Band gap and surface energy for a set of films that contain indium

r2SCAN calculations performed in the unnamed code provide the band gap and surface energy of the 9 films that contain indium collected here.

| crystal | crystal structure | film | band gap (eV) | surface energy (J/m²) |
|---|---|---|---|---|
| In2O3(11-20) | R-3c | 11.0 Å | 1.1 | 1.5 |
| ScInPdPt(110) | F-43m | 4.6 Å | 0.0 | 1.2 |
| ScIn2Cu3O6(010) | C2/m | 4.9 Å | 0.9 | 1.1 |
| Y2ScInN4(100) | I-4m2 | 7.2 Å | 1.5 | 1.1 |
| LaInO(100) | P4/nmm | 4.0 Å | 0.0 | 0.8 |
| In5AsP3N(010) | Imm2 | 4.1 Å | 0.7 | 0.6 |
| In8Ag3Au(111) | Pm-3m | 3.8 Å | 0.0 | 0.6 |
| Al2In2S5O(100) | C2 | 13.6 Å | 1.4 | 0.5 |
| In2GeTe(110) | I-42d | 6.8 Å | 0.6 | 0.5 |

Within this set, the surface energy gives no useful indication of the band gap. Averaged over the 3 crystals that contain scandium, the surface energy is 1.1 J/m². For the remaining crystals the mean is 0.8 J/m².